**The band gap and mean nearest-neighbour distance of crystals of space group R-3, as calculated**

All values in the table come from r2SCAN calculations in VASP, and they cover the band gap and mean nearest-neighbour distance of 12 crystals of space group R-3.

| crystal | band gap (eV) | mean nearest-neighbour distance (Å) |
|---|---|---|
| PdPt3Se8 | 0.0 | 2.550 |
| ZnCdC2O6 | 3.9 | 1.474 |
| Li6WO6 | 3.7 | 1.905 |
| W3SeO12 | 2.3 | 1.847 |
| Ag2WSnO6 | 2.3 | 2.034 |
| Li6MoO6 | 2.9 | 1.907 |
| TiTaAl10 | 0.0 | 2.739 |
| ScSbO3 | 3.0 | 2.058 |
| ZrTeH2O6 | 3.4 | 1.561 |
| ScGaO3 | 4.9 | 2.001 |
| Al10CuMo | 0.0 | 2.721 |
| TiZnBr6 | 1.4 | 2.533 |

There is a tendency for a larger band gap to come with a smaller mean nearest-neighbour distance. ScGaO3 and W3SeO12 go the other way. The band gap is 4.9 eV for ScGaO3 and 2.3 eV for W3SeO12, so larger for ScGaO3, but the mean nearest-neighbour distance of ScGaO3 is larger, 2.001 Å against 1.847 Å. Looking at mean nearest-neighbour distance, TiTaAl10 comes out highest at 2.739 Å and ZnCdC2O6 lowest at 1.474 Å.

Whether all of these crystals can be made is not something these calculations tell us. Some are known only on paper.